### Table: work function and mean nearest-neighbour distance for sheets that contain tungsten

Below are 8 sheets that contain tungsten with their work function and mean nearest-neighbour distance, each calculated in VASP using PBEsol.

```json
[
  {"crystal": "CrWPb2Te6", "work function (eV)": 4.824, "mean nearest-neighbour distance (Å)": 2.76},
  {"crystal": "WMo3Te8", "work function (eV)": 4.511, "mean nearest-neighbour distance (Å)": 2.72},
  {"crystal": "Zr2HfWSe8", "work function (eV)": 5.114, "mean nearest-neighbour distance (Å)": 2.60},
  {"crystal": "WSnSe4", "work function (eV)": 5.219, "mean nearest-neighbour distance (Å)": 2.57},
  {"crystal": "NbWSe3S", "work function (eV)": 5.527, "mean nearest-neighbour distance (Å)": 2.48},
  {"crystal": "NbW2Se3S3", "work function (eV)": 5.501, "mean nearest-neighbour distance (Å)": 2.45},
  {"crystal": "ReWSn2S8", "work function (eV)": 5.637, "mean nearest-neighbour distance (Å)": 2.42},
  {"crystal": "ReWO4", "work function (eV)": 5.136, "mean nearest-neighbour distance (Å)": 2.04}
]
```

Crystals with a larger mean nearest-neighbour distance tend to have a smaller work function. Not every pair follows the rule. The mean nearest-neighbour distance of NbWSe3S is larger than that of ReWO4, 2.48 Å against 2.04 Å, yet its work function, 5.527 eV, is larger than that of ReWO4, 5.136 eV. The largest mean nearest-neighbour distance belongs to CrWPb2Te6 (2.76 Å), the smallest to ReWO4 (2.04 Å).